Calculated maximum atomic spin moment and volume per atom of crystals of space group Cmmm

The maximum atomic spin moment and volume per atom of 13 crystals of space group Cmmm are listed in the table below. All values were calculated at the PBE level with VASP 6.6.1.

```
crystal     max. spin moment of an atom (μB)  volume per atom (Å³)
ScNiSi3                                  0.0                 15.27
Zn5Ni8B4                                 0.0                 10.38
Zr5Fe2B2C5                               0.0                 12.04
PtMoSe4                                  0.7                 22.36
Cd2Co2N                                  0.7                 13.99
LuVSi2                                   0.9                 16.81
IrMoO4                                   1.0                 11.23
Ga3Ru5                                   1.4                 14.06
CoNi2Pd                                  1.9                 12.16
CrSnS4                                   2.4                 20.83
Fe2CoNi                                  2.6                 11.33
FeCoNi2                                  2.7                 11.10
Fe3Pd                                    2.8                 12.92
```

Of all entries, PtMoSe4 shows the largest volume per atom (22.36 Å³) and Zn5Ni8B4 the smallest (10.38 Å³). The volume per atom does not vary in any systematic way with the maximum atomic spin moment for these crystals. A mean volume per atom of 12.05 Å³ is obtained for the 5 crystals that contain nickel, and one of 15.53 Å³ for the remaining crystals.